## Reading a table of point defects in crystals that contain selenium: distance to the site's neighbours and change in volume per atom

Consider the following 18 point defects in crystals that contain selenium. Their distance to the site's neighbours and change in volume per atom were calculated using CP2K 2026.2 at the PBEsol level, and the results are given in the table.

```
crystal      crystal structure                      defect  mean distance to neighbours (Å)  change in volume (%)
Cd3Se2S                   P3m1                      25% Sb                           2.8353                 2.507
CdHgTeSe                  Pmm2                      25% Br                           2.9739                 1.328
AlCuSe2                  I-42d                      10% Ag                           2.5830                 1.242
Cu2HgSnSe4               I-42m  Bi-doped, cell of 40 atoms                           2.8131                 0.784
MgSe                 rock salt  Cl-doped, cell of 54 atoms                           2.8690                 0.602
SrCuSeF                 P4/nmm                      25% Na                           2.3180                 0.256
GeSn2Te2Se                P3m1  Tl-doped, cell of 24 atoms                           3.0412                 0.097
Ga2BiSe4                P4/nnc  Al-doped, cell of 28 atoms                           2.4332                 0.053
Cd2SnSe3                 P-3m1  Sb-doped, cell of 24 atoms                           2.9325                 0.006
Zn2TeSe                  P-4m2                      25% Sb                           2.5956                -0.270
ScZrAgSe4                 Imma  Al-doped, cell of 28 atoms                           2.5921                -0.927
InAgSe2                  I-42d  Si-doped, cell of 40 atoms                           2.3536                -1.067
SnSe                 rock salt  Li-doped, cell of 32 atoms                           2.9335                -1.209
GeSn4Te4Se                 R3m                    8.33% Sb                           3.0776                -1.262
Sn2Pb4Te5Se               P3m1  Au-doped, cell of 36 atoms                           3.0330                -1.531
PbSe                 rock salt  Ru-doped, cell of 54 atoms                           2.5728                -1.874
Cd2TeSe                    R3m                     14.3% P                           2.4993                -2.577
Ge5SnTe4Se2                 Cm                       20% C                           2.8824                -4.878
```

At one end of the range of changes in volume per atom stands Cd3Se2S with 25% Sb, with 2.507 %. At the other end is Ge5SnTe4Se2 with 20% C, with -4.878 %. In this table there is no clear relation between the change in volume per atom and the distance to the site's neighbours. Averaged over the 3 crystals that contain germanium, the change in volume per atom comes to -2.014 %, compared with -0.178 % for the rest.